# Computed band gap, electron affinity and ionisation energy of films that contain indium

The following table gives the band gap, electron affinity and ionisation energy for 10 films that contain indium. These values come from PBEsol calculations carried out in GPAW 26.7.0. Prior to these calculations, the structures were relaxed with PBE.

<table>
<tr><th>crystal</th><th>crystal structure</th><th>film</th><th>band gap (eV)</th><th>electron affinity (eV)</th><th>ionisation energy (eV)</th></tr>
<tr><td>InAs(110)</td><td>zinc blende</td><td>13.1 Å</td><td>0.46</td><td>4.43</td><td>4.887</td></tr>
<tr><td>Ga2InAs3(010)</td><td>Imm2</td><td>18.7 Å</td><td>0.46</td><td>4.34</td><td>4.799</td></tr>
<tr><td>InN(11-20)</td><td>wurtzite</td><td>7.1 Å</td><td>0.52</td><td>4.92</td><td>5.440</td></tr>
<tr><td>GaInN2(100)</td><td>Pmn2_1</td><td>6.8 Å</td><td>0.89</td><td>4.70</td><td>5.596</td></tr>
<tr><td>GaIn4As5(100)</td><td>Imm2</td><td>8.6 Å</td><td>0.90</td><td>3.98</td><td>4.879</td></tr>
<tr><td>GaInAs2(11-20)</td><td>R3m</td><td>8.4 Å</td><td>0.92</td><td>4.08</td><td>5.001</td></tr>
<tr><td>GaInSb2(11-20)</td><td>P3m1</td><td>9.1 Å</td><td>0.93</td><td>3.90</td><td>4.826</td></tr>
<tr><td>InP(10-10)</td><td>wurtzite</td><td>7.3 Å</td><td>1.23</td><td>3.98</td><td>5.218</td></tr>
<tr><td>GaInSbAs(11-20)</td><td>P3m1</td><td>4.4 Å</td><td>1.60</td><td>3.54</td><td>5.138</td></tr>
<tr><td>CsInI2(10-10)</td><td>P-3m1</td><td>9.0 Å</td><td>2.54</td><td>2.69</td><td>5.232</td></tr>
</table>

Where the electron affinity is larger, the band gap is usually smaller. Compared with Ga2InAs3(010), GaInN2(100) has a larger electron affinity (4.70 eV against 4.34 eV) but a larger band gap (0.89 eV against 0.46 eV), contrary to the trend.